Comparing band gap and ionisation energy in films with (110) faces

Each row of the table is one of 9 films with (110) faces, and the columns give the band gap and ionisation energy. These numbers were not measured but calculated, with HSE06+D3(BJ) in VASP 6.6.1. These calculations did not relax the structures themselves. The structures had already been relaxed with r2SCAN.

```
crystal,crystal structure,film,band gap (eV),ionisation energy (eV)
Ca2AuN(110),Cmcm,10.3 Å,0.26,2.670
InAs(110),zinc blende,10.7 Å,1.29,5.235
BeSnAs2(110),I-42d,15.8 Å,0.96,5.277
CdSnAs2(110),I-42d,8.7 Å,1.25,5.317
CdGeAs2(110),I-42d,6.3 Å,1.05,5.541
LiGe2N3(110),Cmc2_1,4.8 Å,3.42,6.131
CdO(110),zinc blende,5.4 Å,1.92,6.352
RbKIBr(110),P4/mmm,3.5 Å,4.94,6.374
MgO(110),zinc blende,16.3 Å,4.49,6.659
```

The ionisation energy spans a range from 2.670 eV for Ca2AuN(110) up to 6.659 eV for MgO(110). These are the lowest and highest values in the table. There is a tendency in the table: where the ionisation energy is higher, the band gap is usually larger as well. It is a tendency, not a strict law, so some crystals may not follow it. One exception is given by CdGeAs2(110) and InAs(110), with values of ionisation energy of 5.541 eV and 5.235 eV and values of band gap of 1.05 eV and 1.29 eV. Here the crystal with the higher ionisation energy, CdGeAs2(110), has the smaller band gap. For CdO(110) the ionisation energy is 6.352 eV, and for RbKIBr(110) it is 6.374 eV, which is very close. The band gap of the two is not close at all: 1.92 eV compared with 4.94 eV.